Computed outward shift of the neighbours and maximum shift of a host atom for point defects in crystals that contain indium

For 7 point defects in crystals that contain indium, the outward shift of the neighbours and maximum shift of a host atom were calculated with PBEsol using GPAW and are given below.

```
crystal     crystal structure                                             defect  mean outward shift of neighbours (Å)  max. shift of a host atom (Å)
AlGaIn2As4                R3m  As-on-In antisite (site 1 of 2), cell of 32 atoms                                   0.0                          0.028
YInTeSe                   R3m                 Y-on-In antisite, cell of 28 atoms                                  -0.2                          0.212
AlIn3As3P                P3m1                 Al-on-P antisite, cell of 32 atoms                                   0.1                          0.224
Cs2InAgBr6              Fm-3m                       In vacancy, cell of 39 atoms                                   0.2                          0.238
KGa2In2                I4/mmm                 K-on-In antisite, cell of 25 atoms                                   0.2                          0.295
InAlSb2                    Cm         Sb vacancy (site 2 of 6), cell of 35 atoms                                  -0.4                          1.334
InBi2SbTe6                  –  Bi vacancy (site 1 of 2), sheet, cell of 19 atoms                                   0.0                          1.999
```

The maximum shift of a host atom and the outward shift of the neighbours show no clear relation in this table. Among these crystals, the maximum shift of a host atom of the Bi vacancy in InBi2SbTe6 is largest, at 1.999 Å. That of the As-on-In antisite in AlGaIn2As4 is smallest, at 0.028 Å.